For 16 films with (10-10) faces, the surface energy and density of states near the Fermi level were calculated with PBE. The calculations were run in GPAW, and the results are collected in the table below.

| crystal | crystal structure | film | surface energy (J/m²) | DOS within 0.2 eV of the Fermi level (states/eV per atom) |
|---|---|---|---|---|
| K(10-10) | P6_3/mmc | 4.1 Å | 0.11 | 0.82 |
| FeGe(10-10) | P6/mmm | 15.8 Å | 1.33 | 0.79 |
| TaAl(10-10) | R-3m | 4.2 Å | 1.85 | 0.77 |
| CoGe2(10-10) | CdI2 type | 10.5 Å | 0.48 | 0.75 |
| ZrHfC2(10-10) | R-3m | 5.7 Å | 3.72 | 0.66 |
| Nb2C(10-10) | CdI2 type | 13.6 Å | 3.06 | 0.66 |
| CoAuAs2(10-10) | P-3m1 | 10.0 Å | 0.53 | 0.65 |
| ZrAl2(10-10) | P6_3/mmc | 9.2 Å | 1.68 | 0.61 |
| MnSb(10-10) | NiAs type | 10.6 Å | 0.81 | 0.56 |
| NiPtTe2(10-10) | P-3m1 | 3.6 Å | 0.33 | 0.49 |
| ZnPtSn2(10-10) | P-3m1 | 11.4 Å | 0.64 | 0.47 |
| MnZnTe2(10-10) | P-3m1 | 7.1 Å | 0.20 | 0.42 |
| Ba3Al3SiGe2(10-10) | R32 | 6.6 Å | 0.72 | 0.40 |
| Mg2Zn(10-10) | P-62m | 13.9 Å | 0.68 | 0.39 |
| LiAg(10-10) | NiAs type | 12.7 Å | 0.65 | 0.36 |
| SiPb(10-10) | wurtzite | 11.5 Å | 0.51 | 0.11 |

In this table, the density of states near the Fermi level and the surface energy show no clear relation.